The table below lists the shear modulus and bulk modulus of 14 crystals that contain platinum, as calculated with MACE-MPA-0 in MACE. The mean atomic mass needs no calculation of this kind, since it follows from the formula alone.

```
crystal      structure  shear modulus (GPa)  bulk modulus (GPa)  mean atomic mass (u)
Pt3P2Se2         I2_13                18.09                73.4                 115.0
PtGe4           P4/nbm                23.05                80.1                  97.1
CoPt2RuSi8        P4mm                15.28               147.8                  64.6
MnFePt            I4mm                70.43               125.6                 102.0
Al4Pt3Rh            R3                81.20               184.7                  99.5
CoPtRuSi6         Cmcm                23.03               148.6                  58.2
Mn5Co3Pt2       P4/mmm                81.22               184.3                  84.2
Ni2PdPt         P4/mmm                80.38               199.6                 104.7
Al2CoPtMo12       Fm-3                91.27               250.2                  91.2
Pd5PtGe3          Amm2                43.12               160.2                 105.0
Al8Cu2PtRu        C222                51.74               138.9                  53.3
Ni3PdPt4Si8         Pm                70.45               163.3                  80.5
PdPt3TeSe3          Pm                18.70                86.5                 132.0
TaPt2           I4/mmm                72.55               260.7                 190.4
```

- The highest bulk modulus in the table belongs to TaPt2, at 260.7 GPa, and the lowest to Pt3P2Se2, at 73.4 GPa.
- On the whole, the shear modulus is higher where the bulk modulus is higher, though the tendency is not without exceptions.
- Not every pair fits, however. For CoPt2RuSi8 and PtGe4 the bulk modulus is 147.8 GPa and 80.1 GPa, and the shear modulus is 15.28 GPa and 23.05 GPa, so the higher bulk modulus here goes with the lower shear modulus.
- A similar departure is seen with CoPtRuSi6 and MnFePt. The bulk modulus of CoPtRuSi6 is higher than that of MnFePt, 148.6 GPa against 125.6 GPa, but its shear modulus, 23.03 GPa, is lower than that of MnFePt, which is 70.43 GPa.

These calculations cannot tell us whether every crystal listed can be made in practice, and several exist only on paper.